### On the volume per atom and density of crystals of space group Imm2

This table holds calculated volume per atom and density for 11 crystals of space group Imm2, obtained with PBEsol+D3 in SIESTA.

| crystal | volume per atom (Å³) | density (g/cm³) |
|---|---|---|
| GaIn2Sb3 | 32.42 | 5.674 |
| In3SbAsP | 29.07 | 5.446 |
| Ga5Sb4P | 26.72 | 5.386 |
| Mg4CdSe4S | 25.54 | 3.626 |
| Ga3SbAs2 | 24.61 | 5.407 |
| Zn4CdSe4S | 22.62 | 5.298 |
| Ga3SbP2 | 22.62 | 4.808 |
| Mg6SiGeSn | 22.42 | 3.006 |
| NaNO2 | 12.88 | 2.224 |
| MgZn2O3 | 11.77 | 4.776 |
| LiNO2 | 9.82 | 2.238 |

GaIn2Sb3 had the highest density, 5.674 g/cm³, and NaNO2 the lowest, 2.224 g/cm³. As a tendency, crystals with a larger volume per atom also showed a higher density.

One exception was Mg4CdSe4S: its volume per atom was larger than that of Zn4CdSe4S (25.54 Å³ against 22.62 Å³), yet its density was lower (3.626 g/cm³ against 5.298 g/cm³). The density follows from the mean atomic mass (in u) divided by the volume per atom (in Å³), times 1.6605 for g/cm³. The volume per atom of Ga3SbP2 (22.62 Å³) was close to that of Mg6SiGeSn (22.42 Å³), yet their density differed clearly, 4.808 g/cm³ against 3.006 g/cm³.

These results did not establish that all the crystals can be made, and some of them exist only on paper.